The following data cover 12 crystals of space group Cm that contain tellurium. For each crystal they give the Debye temperature, band gap, mean nearest-neighbour distance and lattice parameter c, calculated with r2SCAN in the unnamed plane-wave code.

```
crystal         elastic Debye temperature (K)  band gap (eV)  mean nearest-neighbour distance (Å)   c (Å)
In3Ag3Te5Se                            188.66          0.000                               2.8928  7.3053
GeSn2Te3Se                             170.12          0.000                               2.8542  7.3096
ZnCd2HgTe4                             166.29          0.747                               2.7453  7.9067
AlGa2Cd3Bi3Te3                         181.38          0.000                               2.7385  7.9688
Al2GaCd3Bi3Te3                         184.69          0.000                               2.7341  7.9613
Cd3HgTe2SeS                            163.09          0.541                               2.6525  6.2608
Sn4TeSe2S5                             251.55          0.330                               2.6336  7.5782
ZnCd3Te2SeS                            192.55          0.981                               2.5432  6.1367
Cu2HgSnTeSeS2                          216.73          0.000                               2.4236  7.0249
CdCu2PbTeS3                            209.80          0.000                               2.4056  7.0472
Cu2HgGeTeSeS2                          234.18          0.171                               2.3846  6.8080
Cu2HgSiTeSeS2                          242.31          0.499                               2.3160  6.6835
```

The data show a tendency for the mean nearest-neighbour distance and the Debye temperature to move in opposite directions. A crystal with a larger mean nearest-neighbour distance mostly has a lower Debye temperature. One exception concerns In3Ag3Te5Se and Cd3HgTe2SeS. Of the two, In3Ag3Te5Se has the larger mean nearest-neighbour distance, at 2.8928 Å compared with 2.6525 Å. Its Debye temperature of 188.66 K is nevertheless higher than the 163.09 K found for Cd3HgTe2SeS. Sn4TeSe2S5 shows the highest Debye temperature in the table, with 251.55 K. Cd3HgTe2SeS lies at the other end, with 163.09 K. Calculations of this kind do not show whether all of these crystals can be made. Some of them exist only on paper.